This page gives calculated volume per atom and density for 8 crystals that contain tantalum. The calculations were done in UPET at the PET-OMat-S level. Keep in mind that the mean atomic mass is worked out from the formula alone.

```
crystal            mean atomic mass (u)  volume per atom (Å³)  density (g/cm³)
Ta2Nb2CN2 (Pmm2)                   84.0                  12.3            11.36
TaCrAl10 (P312)                    41.9                  15.6             4.46
YTaO4 (P2/c)                       55.6                  12.6             7.33
ZrHf2TaO8 (Amm2)                   63.1                  11.1             9.43
TaAlC2 (P3m1)                      58.0                  12.2             7.91
Ta3Ni4 (R-3)                      111.1                  14.0            13.21
Li4TaRh3O8 (R-3m)                  40.3                  10.0             6.68
Ta3P2C (R32)                      102.8                  14.6            11.68
```

There is a rough trend that the density is higher where the mean atomic mass is higher. TaCrAl10 and Li4TaRh3O8 do not follow this. The mean atomic mass of TaCrAl10 is higher (41.9 u versus 40.3 u), but its density of 4.46 g/cm³ is lower than the 6.68 g/cm³ of Li4TaRh3O8. TaCrAl10 is the less dense of the two even though its atoms are heavier. The reason is that they take up more room, with a volume per atom of 15.6 Å³ against 10.0 Å³ for Li4TaRh3O8. Ta3Ni4 comes out with the highest density, at 13.21 g/cm³, while TaCrAl10 has the lowest density, at 4.46 g/cm³.